**Distance to the site's neighbours, change in volume per atom and density of states near the Fermi level across a set of point defects in crystals that contain nitrogen**

Below are distance to the site's neighbours, change in volume per atom and density of states near the Fermi level for 11 point defects in crystals that contain nitrogen. Every value is a calculated result. The calculations used PBEsol and were run in Quantum ESPRESSO 7.5.

```
crystal    crystal structure                                             defect  mean distance to neighbours (Å)  change in volume (%)  DOS within 0.4 eV of the Fermi level (states/eV per atom)
Nb2Cr2CN                P4mm                         Cl-doped, cell of 24 atoms                           2.3521                   4.0                                                       0.53
NbMoCN                  P3m1                          O-doped, cell of 36 atoms                           2.2430                  -0.3                                                       0.31
Hf4N3                    R3m                         Nb-doped, cell of 28 atoms                           2.1966                  -0.8                                                       0.43
Ti2NbN3                 Immm       25% W, −2% biaxial strain in the (010) plane                           2.1366                   1.7                                                       0.38
FeN                    I-4m2  6.25% Se, +2.4% biaxial strain in the (001) plane                           2.2555                   2.8                                                       0.64
ScN                rock salt                          S-doped, cell of 32 atoms                           2.3981                   3.1                                                       0.07
MoN                   P6_3mc                                            12.5% O                           2.2141                   0.4                                                       0.38
CaN2                  I4/mmm                          B-doped, cell of 24 atoms                           1.3059                   2.2                                                       0.43
Ga2AsN                   R3m                                              25% S                           2.5156                   9.2                                                       0.18
Nb3CrMoN5               P3m1                                              20% S                           2.4708                   7.9                                                       0.56
Hf4CN3                  R-3m                                            16.7% B                           2.3293                   2.4                                                       0.28
```

Of all crystals in the table, FeN with 6.25% Se has the highest density of states near the Fermi level, with 0.64 states/eV per atom. S-doped ScN has the lowest, with 0.07 states/eV per atom. The density of states near the Fermi level does not follow the distance to the site's neighbours in any clear way here. The distance to the site's neighbours is almost equal for O-doped NbMoCN (2.2430 Å) and FeN with 6.25% Se (2.2555 Å). The density of states near the Fermi level, however, is 0.31 states/eV per atom for the first and 0.64 states/eV per atom for the second.